# Gap between filled and empty levels and defect formation energy in a set of point defects in crystals that contain zinc

All values in the table are calculated results: the gap between filled and empty levels and defect formation energy of 19 point defects in crystals that contain zinc, obtained with PBEsol in VASP.

| crystal | crystal structure | defect | gap between filled and empty levels (eV) | defect formation energy (eV) |
|---|---|---|---|---|
| ZnHgTeSe | R3m | Te interstitial, cell of 29 atoms | 0.43 | 1.90 |
| MgZn5Te3Se3 | P3m1 | H interstitial, cell of 37 atoms | 0.00 | 0.94 |
| RbZn4As3 | P4/mmm | As-on-Zn antisite, cell of 32 atoms | 0.00 | 1.64 |
| ZnIn2O4 | spinel | F interstitial, cell of 29 atoms | 0.00 | 0.56 |
| Zn6TeSeS4 | P3m1 | Te-on-Zn antisite (site 4 of 6), cell of 36 atoms | 0.42 | 3.36 |
| Mg5ZnO6 | Cmmm | Zn-on-Mg antisite (site 2 of 3), cell of 24 atoms | 2.54 | 2.86 |
| Zn2BeCdS4 | P3m1 | Zn-on-Cd antisite, cell of 32 atoms | 1.88 | −0.63 |
| ZnHgO2 | R3m | Cu interstitial, cell of 29 atoms | 0.00 | 0.35 |
| ZnAlGaO4 | R3m | Ga-on-Al antisite, cell of 28 atoms | 1.76 | 2.49 |
| ZnSiN2 | P3m1 | Cu interstitial, cell of 37 atoms | 0.15 | 2.11 |
| MgZn2O3 | I-4m2 | Zn vacancy, cell of 29 atoms | 0.00 | 5.85 |
| Zn3SeS2 | P3m1 | Zn interstitial, cell of 37 atoms | 0.62 | 2.95 |
| ZnCd5Te6 | P31m | Zn-on-Cd antisite (site 2 of 2), cell of 36 atoms | 0.74 | 0.05 |
| ZnF2 | P4_2/mnm | O interstitial, cell of 25 atoms | 3.12 | 2.79 |
| MgZnO2 | Pmn2_1 | Zn-on-Mg antisite, +2% biaxial strain in the (001) plane, cell of 32 atoms | 1.68 | 2.45 |
| Mg3ZnSe4 | R-3m | Mg-on-Zn antisite, cell of 32 atoms | 0.86 | −1.78 |
| ZnS | P4_2/mnm | Zn vacancy, cell of 31 atoms | 0.00 | 2.52 |
| Zn3Cd3Te4Se2 | P3m1 | Se vacancy (next to 3 Cd and 1 Zn), cell of 35 atoms | 0.38 | 2.78 |
| Zn6TeSe4S | P3m1 | Zn interstitial, cell of 37 atoms | 0.28 | 2.22 |

The highest defect formation energy we found belongs to the Zn vacancy in MgZn2O3, at 5.85 eV. The lowest belongs to the Mg-on-Zn antisite in Mg3ZnSe4, at −1.78 eV. The gap between filled and empty levels and the defect formation energy do not seem to be connected in any clear way here.

For these neutral defects, the energies assume that atoms are exchanged with the pure elements.